This page collects the ionisation energy and minimum direct gap of 18 films with (010) faces, as calculated with PBEsol in Quantum ESPRESSO.

| crystal | crystal structure | film | ionisation energy (eV) | minimum direct gap (eV) |
|---|---|---|---|---|
| SnSiO4(010) | Pc | 16.0 Å | 8.3 | 2.838 |
| Ca2BrF3(010) | – | 7 Å, Br at the surface | 7.5 | 5.191 |
| GaPN2O(010) | Cm | 13.2 Å | 7.2 | 3.087 |
| Si2N2O(010) | Cmc2_1 | 8.3 Å | 6.6 | 3.110 |
| KLaC2O6(010) | Cm | 5.2 Å | 6.3 | 4.197 |
| Hg2SeS(010) | Cm | 4.3 Å | 5.5 | 1.419 |
| Al2GaIn2P5(010) | Cm | 7.9 Å | 5.5 | 1.565 |
| Al2GaInS6(010) | Cm | 7.4 Å | 5.4 | 0.731 |
| Cd3HgTe4(010) | Cm | 6.9 Å | 5.4 | 1.595 |
| Ga3InSbAs3(010) | Cm | 4.2 Å | 5.1 | 1.621 |
| GaIn2AsP2(010) | Imm2 | 8.2 Å | 5.0 | 0.987 |
| CdPbO2(010) | P2_1/m | 6.0 Å | 5.0 | 2.146 |
| AlIn4Sb3As2(010) | Cm | 4.5 Å | 5.0 | 1.455 |
| Al3SbAs2(010) | Imm2 | 12.4 Å | 4.9 | 1.044 |
| GaIn2SbAs2(010) | Imm2 | 12.9 Å | 4.6 | 0.522 |
| Si2Ge3Sn(010) | Imm2 | 18.2 Å, H-capped | 4.1 | 0.413 |
| Sc2AlN3(010) | C2/c | 13.9 Å | 4.0 | 0.720 |
| YAl2InN4(010) | – | 12 Å, Y at the surface | 3.1 | 0.955 |

- The minimum direct gap is largest for Ca2BrF3(010) and smallest for Si2Ge3Sn(010), at 5.191 eV and 0.413 eV respectively.
- Broadly speaking, crystals whose ionisation energy is higher mostly have a larger minimum direct gap too.
- Comparing Hg2SeS(010) and CdPbO2(010) shows an exception. The ionisation energy is higher for Hg2SeS(010) (5.5 eV) than for CdPbO2(010) (5.0 eV). The minimum direct gap, however, is smaller for Hg2SeS(010) (1.419 eV) than for CdPbO2(010) (2.146 eV).
- The mean minimum direct gap is 3.076 eV for the 5 crystals that contain oxygen and 1.401 eV for all the others.